For 9 crystals of space group P6/mmm, the volume per atom and density given below were obtained from PET-OMAD-S calculations performed in UPET.

```
crystal  volume per atom (Å³)  density (g/cm³)
Li5Y                     22.0            1.557
YZn4Au                   16.8            8.995
HfNbB4                    9.4            9.275
ZrNbB4                    9.5            6.598
Zr                       22.3            6.803
BaPt5                    18.9           16.286
TiNbB4                    8.7            5.837
SrGe2                    25.0            5.160
Li3N                     10.8            1.337
```

The volume per atom shows no systematic dependence on the density among these crystals. Density is obtained as the ratio of mean atomic mass to volume per atom. Expressing the mass in u and the volume in Å³, a factor of 1.6605 yields g/cm³. For TiNbB4 8.7 Å³, ZrNbB4 9.5 Å³, HfNbB4 9.4 Å³, which differ only in one element taken down a group, the volume per atom rises at some steps and falls at others. Averaged over the 3 crystals that contain niobium, the volume per atom is 9.2 Å³. For the remaining crystals, the mean is 19.3 Å³. The volume per atom ranges from 8.7 Å³ for TiNbB4 to 25.0 Å³ for SrGe2.